# Computed formation energies across crystals of three elements

Listed are 16 crystals of three elements together with their formation energies. The numbers come from calculations with PBEsol, run in Quantum ESPRESSO. The mean atomic mass column is derived from the formula and is not a computed property.

<table>
<tr><th>crystal</th><th>structure</th><th>formation energy (eV/atom)</th><th>mean atomic mass (u)</th></tr>
<tr><td>ZrHfO4</td><td>R-3m</td><td>-3.5225</td><td>56</td></tr>
<tr><td>SrGeF6</td><td>Fm-3m</td><td>-3.0858</td><td>34</td></tr>
<tr><td>HfW3O8</td><td>C222</td><td>-2.1967</td><td>72</td></tr>
<tr><td>Y2Sc5N7</td><td>R-3m</td><td>-1.9955</td><td>36</td></tr>
<tr><td>Sc3Al2N5</td><td>R-3m</td><td>-1.7433</td><td>26</td></tr>
<tr><td>Hf5SiN8</td><td>R-3m</td><td>-1.5236</td><td>74</td></tr>
<tr><td>Hf2SiN3</td><td>C2/m</td><td>-1.2094</td><td>71</td></tr>
<tr><td>KNa3O2</td><td>Pn-3m</td><td>-1.1152</td><td>23</td></tr>
<tr><td>ScAuTe2</td><td>P-3m1</td><td>-0.6670</td><td>124</td></tr>
<tr><td>Al4P3N</td><td>Amm2</td><td>-0.5947</td><td>27</td></tr>
<tr><td>AlGa2P3</td><td>Cmc2_1</td><td>-0.4553</td><td>43</td></tr>
<tr><td>Al7Sb3P4</td><td>R3m</td><td>-0.3043</td><td>48</td></tr>
<tr><td>ZnGeN2</td><td>P2_1/c</td><td>-0.2498</td><td>42</td></tr>
<tr><td>Si6Ge5Sn</td><td>P31m</td><td>0.0595</td><td>54</td></tr>
<tr><td>Si3Ge4Sn3</td><td>R3m</td><td>0.1021</td><td>73</td></tr>
<tr><td>Nb3WMo3</td><td>R3m</td><td>0.3126</td><td>107</td></tr>
</table>

In this table the formation energy and the mean atomic mass show no clear relation to each other.